# Results for films with (101) faces that contain arsenic: density of states near the Fermi level, surface energy, mean nearest-neighbour distance and net spin moment per atom

Here are 8 films with (101) faces that contain arsenic with their density of states near the Fermi level, surface energy, mean nearest-neighbour distance and net spin moment per atom, calculated with PBEsol using GPAW 26.7.0.

| crystal | crystal structure | film | DOS within 0.2 eV of the Fermi level (states/eV per atom) | surface energy (J/m²) | mean nearest-neighbour distance (Å) | net moment per atom (μB) |
|---|---|---|---|---|---|---|
| CsFe2As2(101) | I4/mmm | 3.6 Å | 0.7 | 0.9 | 2.56 | 0.867 |
| KFe2As2(101) | I4/mmm | 3.6 Å | 0.6 | 1.0 | 2.51 | 0.867 |
| RbFe2As2(101) | I4/mmm | 7.2 Å | 0.8 | 1.0 | 2.53 | 0.632 |
| BaFe2As2(101) | I4/mmm | 7.5 Å | 0.8 | 1.1 | 2.51 | 0.632 |
| SrCo2As2(101) | I4/mmm | 3.7 Å | 0.8 | 1.1 | 2.41 | 0.383 |
| LaCo2As2(101) | I4/mmm | 3.7 Å | 0.9 | 1.2 | 2.38 | 0.163 |
| CaCo2As2(101) | I4/mmm | 7.4 Å | 0.6 | 1.2 | 2.38 | 0.000 |
| BaCo2As2(101) | I4/mmm | 7.4 Å | 0.6 | 1.0 | 2.46 | 0.000 |

- On average, the net spin moment per atom is 0.750 μB for the 4 crystals that contain iron and 0.137 μB for the others.
- Where the mean nearest-neighbour distance is larger, the net spin moment per atom tends to be larger too.
- Compare RbFe2As2(101) with KFe2As2(101). The mean nearest-neighbour distance of RbFe2As2(101) is larger (2.53 Å against 2.51 Å), and still its net spin moment per atom of 0.632 μB is smaller than that of KFe2As2(101), which is 0.867 μB.